# Band gaps of crystals of four elements: calculated values

Using GPAW with PBE, I calculated the band gaps of 10 crystals of four elements, and these are the values. Only the mean atomic mass is not a calculated quantity here, since it follows from the formula.

```
crystal             mean atomic mass (u)  band gap (eV)
Rb2HfCdTe4 (P-6m2)                   122           0.00
ZnW6SiSe6 (P-6)                      119           0.00
Cu3Au2PdSn2 (Pm)                     116           0.00
Ba2TiPbO6 (Fm-3m)                     63           1.37
Ba2NaLiP2 (P-62m)                     61           0.81
TiCo2Mo2Si3 (Cmcm)                    55           0.00
Zr2HfTiO8 (P-4m2)                     45           2.32
SrHfAl2O6 (P-3m1)                     42           2.80
MgZn6CdO8 (Imm2)                      41           0.87
NaLiN2O6 (R-3)                        15           2.92
```

Averaged over the 5 crystals that contain oxygen, the band gap is 2.06 eV, against 0.16 eV for the rest. Broadly, the mean atomic mass falls as the band gap rises across the table, though not in every case. Compared with TiCo2Mo2Si3, Ba2TiPbO6 has a larger band gap (1.37 eV against 0.00 eV) and still a mean atomic mass that is higher (63 u against 55 u). I find a further exception in MgZn6CdO8 and Zr2HfTiO8. For MgZn6CdO8 I get a band gap of 0.87 eV and a mean atomic mass of 41 u, whereas Zr2HfTiO8, with the larger band gap of 2.32 eV, has a mean atomic mass of 45 u, which is higher. Band gaps calculated with PBE are usually smaller than measured ones.